This entry holds the minimum direct gap and ionisation energy of 6 sheets that contain selenium, as calculated with rVV10 in VASP 6.6.1. These calculations start from structures relaxed earlier with PBE+D3(BJ).

| crystal | form | minimum direct gap (eV) | ionisation energy (eV) |
|---|---|---|---|
| Hf2SeS3 | 2 layers | 0.81 | 6.044 |
| GaInSe2 | single layer | 1.75 | 6.028 |
| ZnCd3Se4 | 3 layers | 1.00 | 5.870 |
| GeSnSe4 | single layer | 0.30 | 5.798 |
| HfSe2 | 2 layers | 1.38 | 5.517 |
| MoSe2 | single layer | 1.57 | 5.410 |

In this table I see no clear relation between minimum direct gap and ionisation energy. The highest ionisation energy in the table belongs to Hf2SeS3 (6.044 eV), the lowest to MoSe2 (5.410 eV).